## Calculated bulk modulus, Debye temperature and maximum atomic spin moment for crystals of two elements

For this part of the report we calculated the bulk modulus, Debye temperature and maximum atomic spin moment of 6 crystals of two elements using PBEsol in VASP 6.6.1, and the results are collected in the table.

```
crystal,bulk modulus (GPa),elastic Debye temperature (K),max. spin moment of an atom (μB)
Mn3Pd (Cu3Au type),272,604.54,0.548
FeN (I4/mmm),250,576.96,1.985
Co2Cu (P-3m1),199,475.29,1.579
FePd (WC type),194,380.36,2.812
Fe3Ag (Cu3Au type),180,375.39,2.506
MnO2 (Fd-3m),111,589.22,2.812
```

- When we compare the maximum atomic spin moment with the bulk modulus, we see that a larger maximum atomic spin moment usually comes with a lower bulk modulus.
- One case that goes against this is FeN compared with Co2Cu. With a maximum atomic spin moment of 1.985 μB against 1.579 μB, FeN has the larger maximum atomic spin moment, but its bulk modulus of 250 GPa is higher than the 199 GPa of Co2Cu.
- We split the table into the 3 crystals that contain iron and the others. The mean maximum atomic spin moment is 2.434 μB for the first group and 1.646 μB for the second.